# Crystals of space group P3m1 that contain germanium: density, mean nearest-neighbour distance and band gap

This screening covers 8 crystals of space group P3m1 that contain germanium. For each crystal, the density, mean nearest-neighbour distance and band gap were computed at the PBE level using SIESTA.

| crystal | density (g/cm³) | mean nearest-neighbour distance (Å) | band gap (eV) |
|---|---|---|---|
| Mg4SiGeO8 | 3.44 | 1.8354 | 3.6 |
| Si2Ge | 3.28 | 2.4045 | 0.6 |
| Si5Ge3 | 3.39 | 2.4093 | 0.5 |
| ZrSi3Ge4 | 4.02 | 2.4667 | 0.1 |
| V2GeSn | 6.15 | 2.5564 | 0.0 |
| SiGe4C3 | 4.86 | 1.9415 | 0.0 |
| Mo2GeSn | 7.62 | 2.6460 | 0.0 |
| Ge4PbC3 | 6.39 | 2.0253 | 0.0 |

In this table, the density mostly falls as the band gap rises. A few crystals may depart from this. Compare Mg4SiGeO8 with Si2Ge. The band gap is 3.6 eV for Mg4SiGeO8 and 0.6 eV for Si2Ge. The density, however, is 3.44 g/cm³ for Mg4SiGeO8 and 3.28 g/cm³ for Si2Ge, so that of Mg4SiGeO8 is higher.